The maximum shift of a host atom and maximum gap near the Fermi level of point defects in crystals that contain nitrogen

The table below holds the maximum shift of a host atom and maximum gap near the Fermi level of 9 point defects in crystals that contain nitrogen, obtained from PBE calculations performed in VASP 6.6.1.

```
crystal    crystal structure                                                                         defect  max. shift of a host atom (Å)  max. gap near the Fermi level (eV)
Al5BN6                    R3                                     Al vacancy (site 2 of 3), cell of 47 atoms                          0.233                                 3.2
ScInN2                  R-3m                                     N vacancy (next to 6 Sc), cell of 31 atoms                          0.072                                 0.4
AlGaIn2N4                 Pm                                     N vacancy (next to 1 Al), cell of 31 atoms                          0.226                                 1.5
AlGaInN3                P3m1                              Ga-on-Al antisite (site 1 of 2), cell of 36 atoms                          0.059                                 0.6
Al3GaP2N2                 Pm                                     P vacancy (next to 4 Al), cell of 31 atoms                          0.332                                 0.3
Y2ScInN4                 R3m  Sc-on-In antisite, −3.6% biaxial strain in the (0001) plane, cell of 32 atoms                          0.055                                 0.5
Sc2GaN3                P-3m1                                               O interstitial, cell of 25 atoms                          0.593                                 1.2
GaN                rock salt                                               O interstitial, cell of 33 atoms                          0.695                                 0.7
Sc3AlInN5                 Cm                                      N vacancy (site 3 of 5), cell of 29 atoms                          0.292                                 0.7
```

The data give no clear link between the maximum gap near the Fermi level and the maximum shift of a host atom. The maximum gap near the Fermi level spans from 0.3 eV for the P vacancy in Al3GaP2N2 to 3.2 eV for the Al vacancy in Al5BN6.